I calculated the volume per atom and density of 10 crystals of space group R3m with PBEsol in Quantum ESPRESSO 7.5 and list the results in the table below. The mean atomic mass is taken from the formula of each crystal and does not come from the computations.

```
crystal     volume per atom (Å³)  density (g/cm³)  mean atomic mass (u)
CdCoTe2                     28.0             6.33                 106.6
Si7Ge3                      20.8             3.31                  41.4
Zr3TiZn8                    15.6             7.48                  70.4
KHO                         14.4             2.15                  18.7
CdHg3Se4                    28.8             7.44                 128.8
AlInBiP                     28.4             5.57                  95.4
Si2Ge3Sn2C                  21.7             5.00                  65.4
ZnBe3Se2S2                  16.8             3.88                  39.3
ZrTiC                       14.7             5.68                  50.4
LiCd5O3F5                   14.9             5.67                  50.9
```

In terms of volume per atom, CdHg3Se4 (28.8 Å³) and KHO (14.4 Å³) mark the two ends of the set. In general, the volume per atom is larger where the mean atomic mass is higher, although the trend is not strict. An exception: Zr3TiZn8 has a higher mean atomic mass than Si7Ge3 (70.4 u against 41.4 u), yet its volume per atom of 15.6 Å³ is smaller than the 20.8 Å³ of Si7Ge3. I find another exception in ZrTiC and ZnBe3Se2S2. With 50.4 u against 39.3 u, ZrTiC has the higher mean atomic mass, but its volume per atom is smaller than that of ZnBe3Se2S2, at 14.7 Å³ compared with 16.8 Å³.